The table below gives the maximum atomic spin moment and maximum gap near the Fermi level of 7 point defects in crystals that contain oxygen, all calculated with r2SCAN in VASP 6.6.1. These values rest on structures relaxed with PBE.

```
crystal,crystal structure,defect,max. spin moment of an atom (μB),max. gap near the Fermi level (eV)
MnAs2O6,P-31m,"Mn interstitial, cell of 28 atoms",4.5,0.33
NaMnO2,C2/m,"Pt-doped, cell of 32 atoms",3.6,1.45
Au2O3,Fdd2,16.7% N,0.7,1.31
BaTiO3,P4mm,"Ti vacancy, cell of 29 atoms",0.5,2.60
BeO,wurtzite,"Be vacancy, +2.4% biaxial strain in the (0001) plane, cell of 35 atoms",0.4,7.14
LaYAl2O6,R32,"La vacancy, cell of 39 atoms",0.4,5.04
BiSbO4,C2/c,16.7% Pb,0.2,2.25
```

The Be vacancy in BeO has the largest maximum gap near the Fermi level in the table (7.14 eV). The smallest maximum gap near the Fermi level belongs to the Mn interstitial in MnAs2O6 (0.33 eV). The maximum gap near the Fermi level and the maximum atomic spin moment mostly run opposite: where the maximum gap near the Fermi level is larger, the maximum atomic spin moment tends to be smaller. The Be vacancy in BeO and BiSbO4 with 16.7% Pb go against this. The maximum gap near the Fermi level of the Be vacancy in BeO is larger (7.14 eV against 2.25 eV), but its maximum atomic spin moment is larger (0.4 μB against 0.2 μB).